**Computed values for films that contain cadmium: work function and density of states near the Fermi level**

Calculations with LDA in CP2K gave the work function and density of states near the Fermi level of 6 films that contain cadmium. The table below shows the results. The calculations used structures relaxed beforehand with PBEsol.

\begin{tabular}{lrrrr}
\hline
crystal & crystal structure & film & work function (eV) & DOS within 0.2 eV of the Fermi level (states/eV per atom) \\
\hline
MnCdSeS(11-20) & R3m & 5.7 Å & 4.5 & 0.349 \\
CdPb(11-20) & R-3m & 11.8 Å & 4.1 & 0.492 \\
CdCoNiGe(110) & P4mm & 8.0 Å & 4.7 & 0.674 \\
MnCdCoSi(110) & P4mm & 7.8 Å & 4.7 & 0.689 \\
MnAlCdCu(110) & P4mm & 6.0 Å & 4.5 & 0.693 \\
Mn2CdSi(110) & P4/mmm & 3.9 Å & 4.4 & 0.811 \\
\hline
\end{tabular}

The density of states near the Fermi level does not follow the work function in any clear way here.